**Volume per atom, refractive index, band gap and maximum zone-centre phonon frequency without LO shift of crystals that contain potassium**

The table lists the volume per atom, refractive index, band gap and maximum zone-centre phonon frequency without LO shift of 10 crystals that contain potassium, calculated with r2SCAN in the unnamed plane-wave code. Whether each of these crystals can actually be made is not established by such calculations, and some are known only on paper.

| crystal | volume per atom (Å³) | long-wavelength refractive index | band gap (eV) | max. phonon at Γ, no LO shift (cm⁻¹) |
|---|---|---|---|---|
| K2TiF6 (P-3m1) | 14.4 | 1.50 | 5.474 | 604.87 |
| K3I2Cl (P-3m1) | 39.7 | 1.62 | 4.456 | 152.69 |
| KLaHf2O6 (Amm2) | 13.9 | 2.06 | 4.097 | 780.39 |
| K3TaO8 (I-42m) | 15.0 | 1.61 | 3.944 | 901.56 |
| RbKNb2O6 (R3m) | 13.4 | 2.19 | 2.897 | 883.27 |
| KYS2 (R-3m) | 25.9 | 2.10 | 2.744 | 274.09 |
| KNbO3 (Amm2) | 13.0 | 2.21 | 2.492 | 606.20 |
| KIn2Cl3 (Immm) | 32.1 | 2.00 | 2.451 | 143.33 |
| KLaTi2O6 (Amm2) | 11.9 | 2.40 | 2.316 | 745.05 |
| K2TaNbO6 (Fm-3m) | 12.7 | 2.30 | 2.243 | 910.76 |

Crystals with a larger band gap tend to have a lower refractive index. An exception to this tendency is RbKNb2O6: its band gap is larger than that of KIn2Cl3 (2.897 eV against 2.451 eV), yet its refractive index is higher (2.19 against 2.00). Of all entries, KLaTi2O6 has the highest refractive index, at 2.40, and K2TiF6 the lowest, at 1.50.